Using GPAW with PBE, we obtained the shear modulus, bulk modulus and volume per atom of 8 crystals that contain titanium, listed in the table below.

| crystal | structure | shear modulus (GPa) | bulk modulus (GPa) | volume per atom (Å³) |
|---|---|---|---|---|
| TiAu | CsCl type | 36 | 136.85 | 17.6 |
| Ba2TiPbO6 | Fm-3m | 80 | 132.17 | 14.6 |
| BaSrHfTiO6 | F-43m | 99 | 163.47 | 13.6 |
| TiC | zinc blende | 39 | 165.46 | 13.2 |
| PbTiO3 | cubic perovskite | 91 | 173.93 | 12.5 |
| TiSnO4 | Cmmm | 98 | 192.93 | 11.6 |
| HfTiN2 | P4/mmm | 170 | 269.63 | 10.8 |
| Ti4C3N | Pm-3m | 195 | 261.40 | 10.0 |

The table shows a tendency for the volume per atom to drop as the bulk modulus rises. An exception appears between TiAu (bulk modulus 136.85 GPa, volume per atom 17.6 Å³) and Ba2TiPbO6 (bulk modulus 132.17 GPa, volume per atom 14.6 Å³). The bulk modulus is higher for TiAu, but its volume per atom is larger. The bulk modulus is highest for HfTiN2 at 269.63 GPa and lowest for Ba2TiPbO6 at 132.17 GPa.